Below are 7 crystals of four elements with their band gap and density, as calculated using VASP with PBEsol.

```
crystal,band gap (eV),density (g/cm³)
Mg4SiSnO8 (P3m1),2.928,3.912
CdAg2SnS4 (Pmn2_1),0.204,5.021
Sc4In2BN7 (I4mm),0.000,5.509
Co2PdRuSi8 (Pmmm),0.000,5.522
Sn2Pb2TeSe3 (I4/mmm),0.156,7.323
ZrHf2GeO8 (I-42m),4.276,8.386
NbFeCo3Cu3 (P-4m2),0.000,9.296
```

Across these crystals, density shows no clear dependence on band gap.